## Crystals of space group Fm-3m that contain boron: maximum atomic spin moment, lattice parameter a and formation energy

Calculations with PBE in VASP give the maximum atomic spin moment, lattice parameter a and formation energy shown here. The set holds 12 crystals of space group Fm-3m that contain boron. One column is different. The mean atomic mass comes from the formula, not from the calculations.

| crystal | max. spin moment of an atom (μB) | a (Å) | mean atomic mass (u) | formation energy (eV/atom) |
|---|---|---|---|---|
| Ga2Ni21B6 | 0.00 | 10.46 | 49.5 | -0.301 |
| Zn2GaNi20B6 | 0.00 | 10.49 | 49.6 | -0.292 |
| Ni21Ge2B6 | 0.11 | 10.46 | 49.7 | -0.280 |
| Zn3Ni20B6 | 0.00 | 10.48 | 49.5 | -0.279 |
| Ni21Sn2B6 | 0.17 | 10.57 | 52.9 | -0.278 |
| Ni20Sn3B6 | 0.00 | 10.67 | 55.0 | -0.266 |
| Sc2Fe21B6 | 2.55 | 10.72 | 45.8 | -0.238 |
| MgAl2Fe20B6 | 2.16 | 10.65 | 43.4 | -0.233 |
| Fe3Ni20B6 | 3.14 | 10.45 | 48.5 | -0.229 |
| Lu2Fe21B6 | 2.57 | 10.80 | 54.7 | -0.203 |
| Ni21Pb2B6 | 0.23 | 10.64 | 59.0 | -0.185 |
| Co15Ni8B6 | 1.98 | 10.41 | 48.9 | -0.158 |

Here is a group series: Ni21Ge2B6 0.11 μB, Ni21Sn2B6 0.17 μB, Ni21Pb2B6 0.23 μB. The maximum atomic spin moment increases from each crystal to the next. As a rule, a larger maximum atomic spin moment goes with a higher formation energy. Some crystals may not follow it. One exception is Sc2Fe21B6 compared with Ni21Pb2B6. The maximum atomic spin moment of Sc2Fe21B6 is larger (2.55 μB against 0.23 μB). Its formation energy, -0.238 eV/atom, is still lower than the -0.185 eV/atom of Ni21Pb2B6. Another case goes against the trend. Compare Fe3Ni20B6 with Co15Ni8B6. For maximum atomic spin moment, Fe3Ni20B6 leads with 3.14 μB, while Co15Ni8B6 has 1.98 μB. For formation energy, the order does not follow: Fe3Ni20B6 has -0.229 eV/atom, Co15Ni8B6 has -0.158 eV/atom, so the value for Fe3Ni20B6 is lower. Split the table in two. The 4 crystals that contain iron average 2.60 μB in maximum atomic spin moment, the others 0.31 μB.